# Calculated work function and density of states near the Fermi level of films with (111) faces

The table lists the work function and density of states near the Fermi level of 9 films with (111) faces, calculated with r2SCAN in GPAW 26.7.0. The structures used here had been relaxed previously with a separate method, PBEsol.

| crystal | crystal structure | film | work function (eV) | DOS within 0.2 eV of the Fermi level (states/eV per atom) |
|---|---|---|---|---|
| ZrTi(111) | – | 10 Å, Ti at the surface | 3.81 | 1.20 |
| Ta(111) | bcc | 7.6 Å | 3.79 | 1.15 |
| Ir(111) | – | 11 Å, Ir at the surface | 5.55 | 1.07 |
| Cu2Ru3(111) | – | 11 Å, Cu at the surface | 4.73 | 0.87 |
| Cu3Sb2(111) | – | 10 Å, Sb at the surface | 3.51 | 0.33 |
| Cu2Au(111) | – | 7 Å, Cu at the surface | 4.65 | 0.33 |
| Ag2Au(111) | – | 7 Å, Ag at the surface | 4.62 | 0.30 |
| Au(111) | – | 12 Å, Au at the surface | 5.16 | 0.28 |
| Ag2Au3(111) | – | 12 Å, Ag at the surface | 4.54 | 0.27 |

The density of states near the Fermi level does not vary in any consistent way with the work function among these crystals. Cu2Ru3(111) and Cu2Au(111) have nearly the same work function (4.73 eV and 4.65 eV) but clearly different values of density of states near the Fermi level (0.87 states/eV per atom and 0.33 states/eV per atom).